Calculations with PBE in VASP were carried out for 13 point defects in crystals that contain silicon. The table gives the resulting maximum atomic spin moment and gap between filled and empty levels. The structures used here are those obtained from a relaxation with PBEsol.

| crystal | crystal structure | defect | max. spin moment of an atom (μB) | gap between filled and empty levels (eV) |
|---|---|---|---|---|
| TiSiC2 | P3m1 | P-doped, cell of 48 atoms | 0.185 | 0.00 |
| SiGeO4 | P1 | Si vacancy (site 2 of 2), cell of 23 atoms | 0.821 | 1.07 |
| TiSiO4 | C2 | Ta-doped, cell of 36 atoms | 0.198 | 0.00 |
| Si2GeO6 | C2 | Ge vacancy, cell of 35 atoms | 0.738 | 0.33 |
| Si3Ge3N8 | R3 | N vacancy (next to 3 Si), cell of 27 atoms | 0.095 | 0.00 |
| LuScSi2O7 | C2 | Lu interstitial, cell of 34 atoms | 0.196 | 0.12 |
| ZrSiC2 | R3m | B-doped, +3.6% biaxial strain in the (0001) plane, cell of 28 atoms | 0.203 | 0.00 |
| Sc2Si2O7 | C2/m | 16.7% Mg | 0.217 | 0.05 |
| SiGe6Sn5 | P3m1 | Ge vacancy (site 4 of 6), cell of 35 atoms | 0.000 | 0.00 |
| Mg2SiGeN4 | P2_1 | Mg vacancy (site 2 of 2), cell of 31 atoms | 0.269 | 0.00 |
| Si2GeN4 | P2_1/m | N interstitial, cell of 29 atoms | 0.544 | 0.99 |
| Zn4SiSnO8 | I-4 | Zn vacancy, cell of 27 atoms | 0.255 | 0.00 |
| Si3N4 | P31c | N vacancy (site 4 of 4), cell of 27 atoms | 0.108 | 0.00 |

Of the crystals in the table, the Si vacancy in SiGeO4 has the largest maximum atomic spin moment (0.821 μB) and the Ge vacancy in SiGe6Sn5 the smallest (0.000 μB). In most cases, a crystal with a larger maximum atomic spin moment also has a larger gap between filled and empty levels. The Mg vacancy in Mg2SiGeN4 and the Lu interstitial in LuScSi2O7 run against this tendency. The Mg vacancy in Mg2SiGeN4 has the larger maximum atomic spin moment of the two (0.269 μB against 0.196 μB), yet its gap between filled and empty levels is smaller (0.00 eV against 0.12 eV). Averaged over the 6 crystals that contain germanium, the maximum atomic spin moment is 0.411 μB. For the others the average is 0.195 μB.